Calculated density of states near the Fermi level and Fermi velocity of crystals of two elements

Here we collect calculated values of the density of states near the Fermi level and Fermi velocity for 12 crystals of two elements. Every value comes from PBE+U calculations run in the unnamed code.

```json
[
  {"crystal": "NdS (rock salt)", "DOS within 0.2 eV of the Fermi level (states/eV per atom)": 0.55, "mean Fermi velocity (×10⁵ m/s)": 6.87},
  {"crystal": "CoO (rock salt)", "DOS within 0.2 eV of the Fermi level (states/eV per atom)": 2.30, "mean Fermi velocity (×10⁵ m/s)": 1.07},
  {"crystal": "LuMg3 (Cu3Au type)", "DOS within 0.2 eV of the Fermi level (states/eV per atom)": 0.78, "mean Fermi velocity (×10⁵ m/s)": 5.42},
  {"crystal": "Mg3Sc (Cu3Au type)", "DOS within 0.2 eV of the Fermi level (states/eV per atom)": 0.92, "mean Fermi velocity (×10⁵ m/s)": 4.33},
  {"crystal": "Mg3Cd (Cu3Au type)", "DOS within 0.2 eV of the Fermi level (states/eV per atom)": 0.43, "mean Fermi velocity (×10⁵ m/s)": 10.63},
  {"crystal": "Mg3Al (Cu3Au type)", "DOS within 0.2 eV of the Fermi level (states/eV per atom)": 0.41, "mean Fermi velocity (×10⁵ m/s)": 10.25},
  {"crystal": "NdTe (rock salt)", "DOS within 0.2 eV of the Fermi level (states/eV per atom)": 1.02, "mean Fermi velocity (×10⁵ m/s)": 4.12},
  {"crystal": "NdSe (rock salt)", "DOS within 0.2 eV of the Fermi level (states/eV per atom)": 0.68, "mean Fermi velocity (×10⁵ m/s)": 5.77},
  {"crystal": "FeO (rock salt)", "DOS within 0.2 eV of the Fermi level (states/eV per atom)": 0.70, "mean Fermi velocity (×10⁵ m/s)": 2.99},
  {"crystal": "ScCd (CsCl type)", "DOS within 0.2 eV of the Fermi level (states/eV per atom)": 1.08, "mean Fermi velocity (×10⁵ m/s)": 3.32},
  {"crystal": "GdCd (CsCl type)", "DOS within 0.2 eV of the Fermi level (states/eV per atom)": 0.66, "mean Fermi velocity (×10⁵ m/s)": 4.34},
  {"crystal": "TmMg3 (Cu3Au type)", "DOS within 0.2 eV of the Fermi level (states/eV per atom)": 0.72, "mean Fermi velocity (×10⁵ m/s)": 6.48}
]
```

For the density of states near the Fermi level, the extremes are CoO (2.30 states/eV per atom) and Mg3Al (0.41 states/eV per atom), the former being the highest and the latter the lowest. There is a tendency, rather than a strict rule, for a higher density of states near the Fermi level to accompany a lower Fermi velocity. Compare Mg3Sc with FeO. The density of states near the Fermi level is 0.92 states/eV per atom for Mg3Sc and 0.70 states/eV per atom for FeO, so Mg3Sc has the higher density of states near the Fermi level, but its Fermi velocity is higher: 4.33 ×10⁵ m/s against 2.99 ×10⁵ m/s.